**Elastic constant C13, Debye temperature and Young's modulus of crystals that contain sulfur**

Below are calculated values of the elastic constant C13, Debye temperature and Young's modulus for 7 crystals that contain sulfur. The method throughout was r2SCAN, run in the unnamed plane-wave code.

```
crystal           C13 (GPa)  elastic Debye temperature (K)  Young's modulus (GPa)
ZnHg4S5 (I-4m2)       56.18                         182.04                  47.37
La3Te2S (I4/mmm)      27.66                         229.32                  75.94
Sn4S5 (I4/m)          30.23                         246.04                  57.77
Ga2CdS4 (I-4)         36.78                         283.42                  59.16
CuInS2 (I-42d)        63.34                         289.14                  72.75
HfSiS (P4/nmm)        81.66                         453.91                 239.27
ScS (NiAs type)       79.62                         548.68                 166.48
```

For Debye temperature, the extremes are ScS at 548.68 K and ZnHg4S5 at 182.04 K, the former being the highest and the latter the lowest in the set. On the whole, crystals with a higher Debye temperature also have a higher elastic constant C13. The tendency is not without exceptions. It does not hold for Sn4S5 against ZnHg4S5: Debye temperature 246.04 K against 182.04 K, but elastic constant C13 30.23 GPa against 56.18 GPa, so the elastic constant C13 of Sn4S5 is lower.